**Table of Young's modulus and Grüneisen parameter for crystals that contain gallium**

The table below lists the Young's modulus and Grüneisen parameter of 9 crystals that contain gallium, calculated with PBEsol in Quantum ESPRESSO.

```
crystal   structure  Young's modulus (GPa)  Grüneisen parameter at 300 K
Al2GaN3        P3m1                  286.6                          0.78
VGaO4          Cmcm                  147.5                          0.72
GaAl3As4      P-4m2                  102.0                          0.60
Al2GaN3       P-3m1                  462.1                          1.84
GaAlAs2         R3m                  103.5                          0.68
Ga2SbAs       P-4m2                   87.6                          0.75
LiGaO2         R-3m                  204.9                          1.55
GaRu      CsCl type                  269.7                          2.38
GaInN2          R3m                  182.7                          0.86
```

At 2.38, the Grüneisen parameter of GaRu is the largest listed here. The smallest value, 0.60, is that of GaAl3As4. In general, the Young's modulus tends to be higher where the Grüneisen parameter is larger, though not in every case. Not every pair follows the pattern. For Ga2SbAs and GaAlAs2, the Grüneisen parameters are 0.75 and 0.68, so Ga2SbAs has the larger Grüneisen parameter, yet the Young's moduli are 87.6 GPa and 103.5 GPa, and the Young's modulus of Ga2SbAs is the lower one. For the 3 crystals in the table that contain arsenic, the mean Grüneisen parameter comes to 0.68. The remaining crystals have a mean of 1.35.